The values in this table were calculated, not taken from elsewhere: band gap and effective hole mass for 6 crystals that contain bromine, from PBEsol runs in FLEUR. I used structures that had been relaxed beforehand with r2SCAN.

| crystal | structure | band gap (eV) | hole mass (mₑ) |
|---|---|---|---|
| CsGeBr3 | cubic perovskite | 0.502 | 0.051 |
| CsPbBr3 | cubic perovskite | 1.575 | 0.154 |
| CsPbBrCl2 | P4/mmm | 1.639 | 0.177 |
| PbBrCl | P4/nmm | 2.453 | 0.693 |
| NaBr | rock salt | 4.061 | 0.959 |
| CsCaBr3 | cubic perovskite | 4.295 | 1.351 |

Sorted by band gap, the crystals came out in exactly the same order as sorted by effective hole mass, with no exceptions. Of all the crystals in the table, CsCaBr3 came out with the largest band gap, 4.295 eV, while CsGeBr3 came out with the smallest band gap, 0.502 eV.